The table below lists the volume per atom, density and band gap of 10 crystals of space group P-4m2 that contain tellurium, as calculated with PBE in the unnamed plane-wave code. The column with the mean atomic mass requires no calculation, since it is determined by the formula alone.

```
crystal    volume per atom (Å³)  density (g/cm³)  band gap (eV)  mean atomic mass (u)
MgZn3Te4                   30.7              4.9           1.28                  91.4
Zn3BeTe4                   27.7              5.4           1.51                  89.4
Cd3Te5                     38.2              5.3           0.00                 121.9
ZnBe3Te4                   24.3              5.1           1.97                  75.4
Be3CdTe4                   25.7              5.2           1.80                  81.2
Zn5CdTe6                   30.6              5.5           0.93                 100.4
Ca3Ru2Te                   35.2              3.5           0.00                  75.0
BeTe3                      30.4              5.3           0.00                  98.0
InReSb2Te                  28.4              7.9           0.00                 134.4
ZnBe2Te5                   28.2              5.3           0.00                  90.2
```

As the band gap increases, the volume per atom mostly decreases. Not every pair follows this pattern. For MgZn3Te4 the band gap is 1.28 eV and for ZnBe2Te5 it is 0.00 eV, so MgZn3Te4 has the larger band gap, yet the volume per atom of MgZn3Te4, 30.7 Å³, is larger than the 28.2 Å³ of ZnBe2Te5. A mean band gap of 1.14 eV is found for the 5 crystals that contain zinc, compared with 0.36 eV for the rest.

As is usual for PBE, the calculated band gaps are expected to be smaller than measured values. PBE usually gives volumes slightly larger than measured, and hence densities that are slightly too low.